Results for crystals that contain hafnium: density of states near the Fermi level and Fermi velocity

Using VASP with LAK, we computed density of states near the Fermi level and Fermi velocity for 9 crystals that contain hafnium. The values follow. Structures were relaxed beforehand with PBE. The mean atomic mass is not a calculated result but follows from the formula.

| crystal | DOS within 0.2 eV of the Fermi level (states/eV per atom) | mean atomic mass (u) | mean Fermi velocity (×10⁵ m/s) |
|---|---|---|---|
| LuHfNbAl (Pmm2) | 1.1 | 118.3 | 2.6 |
| HfTiBN (R3m) | 0.2 | 62.8 | 4.7 |
| HfPbSbN (P3m1) | 0.4 | 130.4 | 8.7 |
| ZrHfN2 (P4/mmm) | 0.3 | 74.4 | 10.1 |
| HfNbN2 (P3m1) | 0.6 | 74.9 | 2.9 |
| Hf2TeN (Pmm2) | 0.4 | 124.6 | 4.1 |
| HfTa (Cmmm) | 1.5 | 179.7 | 4.1 |
| HfNbN2 (P4/mmm) | 0.4 | 74.9 | 8.0 |
| HfNbN2 (R-3m) | 0.3 | 74.9 | 8.5 |

- The highest Fermi velocity belongs to ZrHfN2 (10.1 ×10⁵ m/s), the lowest to LuHfNbAl (2.6 ×10⁵ m/s).
- Crystals whose Fermi velocity is higher tend to have a lower density of states near the Fermi level.
- An exception: HfPbSbN has the higher Fermi velocity (8.7 ×10⁵ m/s against 4.7 ×10⁵ m/s for HfTiBN) but a higher density of states near the Fermi level (0.4 states/eV per atom against 0.2 states/eV per atom).